Crystals of space group P4/mmm that contain bismuth: Debye temperature, shear modulus and elastic constant C11

Here we have calculated the Debye temperature, shear modulus and elastic constant C11 for 9 crystals of space group P4/mmm that contain bismuth, using PET-OMAD-S as the method and UPET as the program, and collected the results in a table. The mean atomic mass is listed only for comparison, since it can be found from the formula without any calculation.

\begin{tabular}{lrrrr}
\hline
crystal & elastic Debye temperature (K) & mean atomic mass (u) & shear modulus (GPa) & C11 (GPa) \\
\hline
BaSrBi6 & 147 & 184.9 & 19.0 & 63.29 \\
GaAuBi2 & 97 & 171.2 & 8.2 & 78.41 \\
CsBi & 152 & 170.9 & 18.2 & 50.80 \\
CaSnBi2 & 141 & 144.2 & 13.9 & 61.18 \\
AlGaBi2 & 127 & 128.7 & 10.5 & 69.13 \\
BiSe3 & 180 & 111.5 & 18.1 & 127.98 \\
CaMg2BiN & 388 & 62.3 & 54.3 & 127.56 \\
Li2MgBi & 283 & 61.8 & 28.1 & 75.21 \\
Ca6BiPCl6 & 311 & 49.5 & 24.1 & 89.67 \\
\hline
\end{tabular}

- As a rule of thumb for this table, a higher Debye temperature mostly comes with a higher shear modulus, even if not every pair of crystals follows it.
- The comparison of BiSe3 with BaSrBi6 goes against the trend. Although BiSe3 has the higher Debye temperature of the two, 180 K rather than 147 K, its shear modulus is lower: 18.1 GPa against 19.0 GPa.
- The mean shear modulus is 30.8 GPa for the 3 crystals that contain calcium and 17.0 GPa for the crystals that remain.
- Reading down the column, we find that the shear modulus is highest for CaMg2BiN, at 54.3 GPa, and lowest for GaAuBi2, at 8.2 GPa.